**Results for films that contain selenium: band gap, electron affinity and mean nearest-neighbour distance**

Below are the band gap, electron affinity and mean nearest-neighbour distance of 9 films that contain selenium. All values were calculated with r2SCAN using the unnamed plane-wave code.

| crystal | crystal structure | film | band gap (eV) | electron affinity (eV) | mean nearest-neighbour distance (Å) |
|---|---|---|---|---|---|
| GaInAg2Se4(100) | I-4 | 9.0 Å | 0.91 | 4.93 | 2.447 |
| SnPbSe2(11-20) | R-3m | 4.3 Å | 1.52 | 3.30 | 2.765 |
| SnSeS(110) | Imma | 5.4 Å | 1.27 | 4.67 | 2.521 |
| Pb5Te2Se2S(11-20) | R3m | 8.8 Å | 1.41 | 3.49 | 2.865 |
| ZnInAsSe(11-20) | R3m | 4.2 Å | 2.25 | 3.39 | 2.441 |
| CdSe(110) | zinc blende | 6.6 Å | 1.87 | 4.00 | 2.604 |
| GeSnSeS(11-20) | R3m | 8.0 Å | 1.10 | 3.84 | 2.545 |
| Mg2ZnCdSe4(100) | I-42m | 8.9 Å | 0.62 | 5.51 | 2.442 |
| Zn2CdHg3Se3S3(10-10) | P31m | 18.5 Å | 1.03 | 4.78 | 2.431 |

Electron affinity ranges from 3.30 eV for SnPbSe2(11-20) to 5.51 eV for Mg2ZnCdSe4(100). Electron affinity and band gap tend to move in opposite directions here: a larger band gap mostly comes with a smaller electron affinity. Compared with Pb5Te2Se2S(11-20), CdSe(110) has the larger band gap (1.87 eV against 1.41 eV), yet its electron affinity, at 4.00 eV against 3.49 eV, is larger. The 3 crystals that contain cadmium have a mean electron affinity of 4.76 eV, the others one of 3.94 eV.